Crystals of three elements compared by estimated Vickers hardness, density, longitudinal speed of sound and transverse speed of sound

The table lists the estimated Vickers hardness, density, longitudinal speed of sound and transverse speed of sound of 8 crystals of three elements, calculated with PET-OMAD-S in UPET.

```
crystal           estimated Vickers hardness (GPa)  density (g/cm³)  longitudinal speed of sound (km/s)  transverse speed of sound (km/s)
GaIn4As5 (Imm2)                               3.96             5.54                                 4.0                             2.176
Ga6Sb5As (Cm)                                 4.21             5.55                                 4.0                             2.240
Si3Ge9Sn4 (P3m1)                              4.63             5.04                                 4.4                             2.468
Al7As5P2 (R3m)                                5.68             3.35                                 6.0                             3.352
Al3InP4 (R3m)                                 5.68             3.07                                 6.5                             3.502
Si10SnC (C222)                                8.22             3.03                                 7.4                             4.242
InB3P4 (P-43m)                               10.68             3.85                                 7.6                             4.285
Si2CN4 (P2_1/m)                              18.86             3.27                                11.4                             6.179
```

The density is highest for Ga6Sb5As (5.55 g/cm³) and lowest for Si10SnC (3.03 g/cm³). With some exceptions, the crystals with higher longitudinal speeds of sound are those with lower densities. The tendency does not hold for InB3P4 and Al3InP4. The longitudinal speed of sound of InB3P4, 7.6 km/s, is higher than that of Al3InP4, 6.5 km/s, but its density, 3.85 g/cm³, is higher than the 3.07 g/cm³ of Al3InP4.